# Calculated densities, crystals of space group Fmm2

This entry records the densities of 12 crystals of space group Fmm2. The values came from r2SCAN calculations run in VASP. The column for mean atomic mass came from the chemical formula alone, not from any calculation.

```
crystal	mean atomic mass (u)	density (g/cm³)
KNaPdF4	35	3.6
K2Sr8Si3S5	57	3.1
Si2GeSn	62	4.0
TaNb3N4	64	9.9
Cs2Sr8Si3S5	67	3.4
CdAg2SnSe2S2	84	5.3
W3Si4Ge2	90	10.7
Cs4Sn3S3	98	3.9
NiAg10PdSn4	107	9.9
CuAg11Sn4	108	9.7
Ag12Sn3Sb	111	9.7
Ta2Nb2W	146	13.8
```

The density was highest for Ta2Nb2W (13.8 g/cm³) and lowest for K2Sr8Si3S5 (3.1 g/cm³). A higher density tended to go with a higher mean atomic mass in this table. TaNb3N4 and Cs4Sn3S3 were one exception. Although TaNb3N4 had the higher density (9.9 g/cm³, against 3.9 g/cm³ for Cs4Sn3S3), its mean atomic mass of 64 u was lower than the 98 u of Cs4Sn3S3. Why Cs4Sn3S3 was less dense than TaNb3N4 despite heavier atoms: each atom took up more room (41.4 Å³ against 10.8 Å³). With density equal to mean atomic mass over volume per atom, this was the full explanation. The 4 crystals that contain sulfur had a mean density of 3.9 g/cm³. The others had a mean of 8.9 g/cm³.